### Gap between filled and empty levels and defect formation energy of point defects in crystals that contain sulfur

Below are 7 point defects in crystals that contain sulfur with their gap between filled and empty levels and defect formation energy. We computed them with PBEsol, using GPAW.

| crystal | crystal structure | defect | gap between filled and empty levels (eV) | defect formation energy (eV) |
|---|---|---|---|---|
| W2MoS6 | – | S-on-Mo antisite, sheet, cell of 36 atoms | 0.49 | 6.2 |
| ReTeS | F-43m | S-on-Te antisite, cell of 24 atoms | 0.00 | 0.0 |
| Pd3Pb2S2 | R-3m | Pd vacancy, cell of 27 atoms | 0.00 | 0.6 |
| Ge3Sn3Te5S | P1 | S interstitial, cell of 25 atoms | 0.06 | 0.7 |
| MgTiS3 | Cm | Ti vacancy (site 1 of 2), cell of 29 atoms | 0.18 | 5.4 |
| MgS | rock salt | H interstitial, cell of 33 atoms | 0.00 | 2.8 |
| GaCuTeS | R3m | S interstitial, cell of 29 atoms | 0.14 | 1.3 |

In most cases, the crystal with the larger gap between filled and empty levels also has the higher defect formation energy. Compare the S interstitial in Ge3Sn3Te5S and the H interstitial in MgS. The S interstitial in Ge3Sn3Te5S has a larger gap between filled and empty levels (0.06 eV, against 0.00 eV for the H interstitial in MgS), but a lower defect formation energy (0.7 eV, against 2.8 eV). The defects are neutral. Their energies are for atoms exchanged with the pure elements.